For 6 sheets that contain sulfur, we calculated mean nearest-neighbour distance, energy above the bulk, work function and layer spacing with LDA as implemented in SIESTA, and the results are collected below.

```
crystal       form  mean nearest-neighbour distance (Å)  energy above the bulk (J/m²)  work function (eV)  layer spacing (Å)
VS2       3 layers                               2.3142                          0.38                 5.7              5.506
Nb2CS2    2 layers                               2.3163                          0.33                 5.7              8.414
Ta2PdS6   2 layers                               2.3830                          0.32                 5.8              5.611
TaNbPdS6  2 layers                               2.3857                          0.32                 5.8              5.627
TiS2      2 layers                               2.3930                          0.41                 5.9              5.480
NbS2      4 layers                               2.4543                          0.34                 5.5              5.899
```

Sorting the table by mean nearest-neighbour distance does not bring the energy above the bulk into any clear order. Of all entries, NbS2 has the largest mean nearest-neighbour distance, at 2.4543 Å, and VS2 the smallest, at 2.3142 Å.